Listed below are 6 crystals of three elements with their Poisson's ratio, elastic constant C12 and Fermi velocity. All values were calculated with r2SCAN in VASP.

```json
[
  {"crystal": "MnRu2Sn (Heusler)", "Poisson's ratio": 0.2833, "C12 (GPa)": 152, "mean Fermi velocity (×10⁵ m/s)": 3.1},
  {"crystal": "HfWSi (P3m1)", "Poisson's ratio": 0.4036, "C12 (GPa)": 121, "mean Fermi velocity (×10⁵ m/s)": 3.4},
  {"crystal": "TiNbSi2 (P4/mmm)", "Poisson's ratio": 0.3458, "C12 (GPa)": 158, "mean Fermi velocity (×10⁵ m/s)": 4.1},
  {"crystal": "ZrCrN2 (P4/mmm)", "Poisson's ratio": 0.2312, "C12 (GPa)": 121, "mean Fermi velocity (×10⁵ m/s)": 5.9},
  {"crystal": "HfCrN2 (P4/mmm)", "Poisson's ratio": 0.2213, "C12 (GPa)": 136, "mean Fermi velocity (×10⁵ m/s)": 6.2},
  {"crystal": "CoPtSi (half-Heusler)", "Poisson's ratio": 0.3332, "C12 (GPa)": 140, "mean Fermi velocity (×10⁵ m/s)": 6.6}
]
```

When the crystals are compared by elastic constant C12 and by Poisson's ratio, no clear connection between the two is found.